## Calculated formation energy and volume per atom of crystals of space group C2/m

Listed here are 9 crystals of space group C2/m together with their formation energy and volume per atom, as calculated in MACE at the MACE-MPA-0 level.

| crystal | formation energy (eV/atom) | volume per atom (Å³) |
|---|---|---|
| LaCoP3 | -0.523 | 21.106 |
| Mn3CrTe4 | -0.127 | 23.612 |
| Al6Cu | -0.017 | 15.704 |
| HfGe3O8 | -2.210 | 10.398 |
| KHgTe | -0.618 | 36.888 |
| KHgSe | -0.683 | 32.040 |
| SnPb3Te2Se2 | -0.460 | 32.159 |
| Ni4Pt | -0.028 | 12.010 |
| KHgS | -0.630 | 29.143 |

In this table there is no clear relation between the volume per atom and the formation energy.